Computed densities of states near the Fermi level for crystals of three elements

The table below lists the densities of states near the Fermi level of 16 crystals of three elements, calculated with PBEsol+SOC in VASP. Structural relaxation had been carried out beforehand with r2SCAN, and the resulting structures were used without further change. The column for the mean atomic mass is derived from the formula of each crystal rather than from the calculations.

```
crystal       structure  DOS within 0.2 eV of the Fermi level (states/eV per atom)  mean atomic mass (u)
PtRhSi     half-Heusler                                                       0.34                 108.7
HfTiBr6           Fm-3m                                                       0.61                  88.2
Al2RhIr         Heusler                                                       0.34                  87.3
In2AsN              R3m                                                       0.17                  79.6
Ni3Cu3Sn2            Pm                                                       0.49                  75.5
NbCu6Mo          P4/mmm                                                       0.44                  71.3
NbCo4Mo            C2/m                                                       1.40                  70.8
Si4Ge5Pb          I-4m2                                                       0.07                  68.3
NiAgO2             R-3m                                                       0.58                  49.6
TiTaAl6            Cmmm                                                       0.29                  48.8
Al2CoNi         Heusler                                                       0.70                  42.9
VCdO3            I4/mcm                                                       0.44                  42.3
TiNbC2           P4/mmm                                                       0.33                  41.2
ZrTi3N4            Pmmm                                                       0.40                  36.4
Ti2SiN              R3m                                                       0.32                  34.5
NaTi2O4            Imm2                                                       0.18                  26.1
```

Of the crystals in the table, NbCo4Mo has the highest density of states near the Fermi level (1.40 states/eV per atom) and Si4Ge5Pb the lowest (0.07 states/eV per atom). No clear connection between the mean atomic mass and the density of states near the Fermi level can be discerned in these data.